**Table: formation energy and density of states near the Fermi level of crystals of space group P-3m1 that contain oxygen**

Listed below are the formation energy and density of states near the Fermi level of 11 crystals of space group P-3m1 that contain oxygen, as calculated with PBE+D3(BJ) in Quantum ESPRESSO 7.5. The mean atomic mass is taken from the formula of each crystal rather than from the calculations.

```
crystal    mean atomic mass (u)  formation energy (eV/atom)  DOS within 0.2 eV of the Fermi level (states/eV per atom)
CaLi2SiO4                    18                       -2.16                                                      0.106
Al2SnPbO6                    48                       -1.98                                                      0.111
Al2GePbO6                    43                       -1.91                                                      0.111
CdAg2GeO4                    58                       -0.63                                                      0.337
Au2Hg2O5                     97                        0.15                                                      0.426
CdCu2SiO4                    41                       -0.89                                                      0.445
Li2Ag4O3                     55                       -0.48                                                      0.476
CdAu2GeO4                    80                       -0.44                                                      0.540
Cd2Au2O5                     78                       -0.19                                                      0.564
Cu2Au2O5                     67                        0.12                                                      0.759
Zn2Au2O5                     67                       -0.23                                                      0.778
```

- The density of states near the Fermi level is highest for Zn2Au2O5 (0.778 states/eV per atom) and lowest for CaLi2SiO4 (0.106 states/eV per atom).
- In most cases, the crystal with the higher density of states near the Fermi level also has the higher formation energy.
- An exception: CdAu2GeO4 has a density of states near the Fermi level of 0.540 states/eV per atom and Au2Hg2O5 one of 0.426 states/eV per atom, so the density of states near the Fermi level of CdAu2GeO4 is higher. Even so, the formation energy of CdAu2GeO4 (-0.44 eV/atom) is lower than that of Au2Hg2O5 (0.15 eV/atom).
- Averaged over the 5 crystals that contain gold, the density of states near the Fermi level is 0.613 states/eV per atom. For the remaining crystals the mean is 0.264 states/eV per atom.